Mean nearest-neighbour distance, maximum zone-centre phonon frequency without LO shift, minimum optical phonon frequency and density calculated for crystals of three elements

All values of mean nearest-neighbour distance, maximum zone-centre phonon frequency without LO shift, minimum optical phonon frequency and density in this table come from LDA calculations performed with CP2K on 9 crystals of three elements.

| crystal | structure | mean nearest-neighbour distance (Å) | max. phonon at Γ, no LO shift (cm⁻¹) | min. optical phonon at Γ (cm⁻¹) | density (g/cm³) |
|---|---|---|---|---|---|
| Sb2Te2Se | R-3m | 2.9743 | 180.5 | 51 | 6.5 |
| Sb2TeSe2 | R-3m | 2.8745 | 191.2 | 60 | 6.4 |
| TiCo2Sn | Heusler | 2.5748 | 228.8 | 198 | 9.0 |
| GePb6C | Pm | 2.5056 | 664.8 | 18 | 10.5 |
| ScAlAs2 | P3m1 | 2.4784 | 330.7 | 48 | 3.7 |
| TiMoS4 | P-6m2 | 2.3895 | 449.2 | 33 | 4.4 |
| Ga4AsP3 | Pmm2 | 2.3497 | 383.6 | 75 | 4.6 |
| Ga3AlN4 | P-4m2 | 1.9157 | 769.1 | 153 | 5.5 |
| ZnSiN2 | R3m | 1.7642 | 1015.9 | 169 | 4.9 |

Among these crystals, ZnSiN2 has the highest maximum zone-centre phonon frequency without LO shift, 1015.9 cm⁻¹, and Sb2Te2Se the lowest maximum zone-centre phonon frequency without LO shift, 180.5 cm⁻¹. Crystals with a larger mean nearest-neighbour distance tend to have a lower maximum zone-centre phonon frequency without LO shift. One deviation concerns GePb6C and Ga4AsP3, where the mean nearest-neighbour distance is larger for GePb6C (2.5056 Å, compared with 2.3497 Å for Ga4AsP3) but the maximum zone-centre phonon frequency without LO shift of GePb6C (664.8 cm⁻¹) is higher than that of Ga4AsP3 (383.6 cm⁻¹).